The table below lists the minimum direct gap, formation energy and effective hole mass of 9 crystals that contain oxygen, calculated with r2SCAN in VASP.

| crystal | minimum direct gap (eV) | formation energy (eV/atom) | hole mass (mₑ) |
|---|---|---|---|
| Mg2Cd3Sn3O8 (C2) | 1.40 | −1.555 | 0.9 |
| HfGe4SnO8 (P2/m) | 1.96 | −1.853 | 1.3 |
| Mg2Sb2O7 (C2/m) | 3.17 | −2.039 | 4.2 |
| GeSnO4 (P312) | 3.20 | −1.575 | 3.2 |
| LiTi2BiO6 (R3) | 3.20 | −2.686 | 2.1 |
| TiO2 (C2/m) | 3.39 | −3.367 | 3.8 |
| Y12SiO20 (I23) | 3.47 | −3.646 | 1.7 |
| KBe2BH2O3 (R32) | 5.61 | −1.900 | 2.0 |
| Al2SiO5 (P-1) | 6.75 | −3.261 | 2.4 |

The formation energy and the minimum direct gap show a broad tendency to run in opposite directions. Crystals with a higher formation energy mostly have a smaller minimum direct gap. A counterexample is provided by KBe2BH2O3 and LiTi2BiO6. The former has the higher formation energy, −1.900 eV/atom as opposed to −2.686 eV/atom, but the larger minimum direct gap, 5.61 eV as opposed to 3.20 eV. Among the entries, Mg2Cd3Sn3O8 has the highest formation energy, at −1.555 eV/atom, and Y12SiO20 has the lowest formation energy, at −3.646 eV/atom.